This table gives calculated values of the lattice parameter a and density for 7 crystals with the Heusler structure. All values come from r2SCAN calculations run in GPAW.

```
crystal,a (Å),density (g/cm³)
TiZnIr2,6.087,14.65
HfAlPd2,6.392,10.64
Ru2SiGe,5.932,9.64
TiZnRh2,6.067,9.49
YCu2Pb,6.711,9.30
ScGa2Au,6.533,9.09
LiCu2Si,5.724,5.74
```

With 6.711 Å, the lattice parameter a of YCu2Pb is the largest in this table. The lattice parameter a of LiCu2Si, 5.724 Å, is the smallest. If you sort the crystals by lattice parameter a, the density column shows no clear pattern. TiZnIr2 (lattice parameter a 6.087 Å, density 14.65 g/cm³) and TiZnRh2 (lattice parameter a 6.067 Å, density 9.49 g/cm³) show that two crystals with nearly equal lattice parameter a can differ clearly in density.